**Calculated volume per atom, bulk modulus and Poisson's ratio of crystals that contain scandium**

Below are volume per atom, bulk modulus and Poisson's ratio of 12 crystals that contain scandium, calculated with MACE-MPA-0+D3(BJ) using MACE.

| crystal | structure | volume per atom (Å³) | bulk modulus (GPa) | Poisson's ratio |
|---|---|---|---|---|
| ScN | P6_3/mmc | 13.07 | 177.25 | 0.303 |
| YScTa2O8 | P2 | 12.33 | 133.16 | 0.379 |
| Y2ScInN4 | P2/m | 13.11 | 173.79 | 0.218 |
| ScAlGa2N4 | P-42m | 11.82 | 168.94 | 0.300 |
| YScCO | P6_3mc | 15.27 | 136.22 | 0.326 |
| MgSc4HfIn2O12 | C2 | 14.16 | 110.93 | 0.400 |
| ScInN2 | R3m | 15.05 | 128.46 | 0.350 |
| Sc3GaN4 | Cmmm | 10.78 | 219.10 | 0.241 |
| YScIn2N4 | C2/m | 12.71 | 156.22 | 0.251 |
| Y2ScAlO6 | P-6m2 | 12.74 | 156.96 | 0.311 |
| ScInN2 | Imma | 11.89 | 192.60 | 0.243 |
| Y5Sc3In4N12 | I-4m2 | 13.14 | 176.64 | 0.226 |

Poisson's ratio ranges from 0.218 for Y2ScInN4 up to 0.400 for MgSc4HfIn2O12. As a rule, the entries with a higher Poisson's ratio are those with a lower bulk modulus. The trend does not hold for ScInN2 (Imma) and Y2ScInN4. Although the Poisson's ratio of ScInN2 (Imma) is higher (0.243 versus 0.218), its bulk modulus is higher (192.60 GPa versus 173.79 GPa). ScN and YScIn2N4 are another exception. ScN has the higher Poisson's ratio (0.303 against 0.251), yet its bulk modulus is higher, at 177.25 GPa compared with 156.22 GPa.